# Crystals of four elements: calculated band gap, effective electron mass and effective hole mass

Calculations with rSCAN in GPAW provide the band gap, effective electron mass and effective hole mass of the 7 crystals of four elements compiled below. The calculations used structures previously relaxed with PBE.

```
crystal                band gap (eV)  electron mass (mₑ)  hole mass (mₑ)
AlGaBN3 (P3m1)                  3.77                0.35            0.65
CsKTeCl6 (F-43m)                2.87                0.69            2.40
TaCu3SeS3 (R3m)                 1.96                1.18            0.79
AlGaInP3 (Imm2)                 1.76                0.17            0.25
AlIn2As2P (Cm)                  0.89                0.07            0.15
GaAuAsCl (I2_12_12_1)           0.57                0.12            0.35
AlGaSbP (Pmm2)                  0.50                0.16            0.18
```

For the majority of entries, a larger band gap is accompanied by a larger effective hole mass. AlGaBN3 and CsKTeCl6 depart from this tendency. AlGaBN3 has the larger band gap (3.77 eV against 2.87 eV), yet its effective hole mass (0.65 mₑ) is smaller than that of CsKTeCl6 (2.40 mₑ). The band gap of AlGaBN3, 3.77 eV, is the largest band gap in the set. At the other end lies AlGaSbP, with 0.50 eV.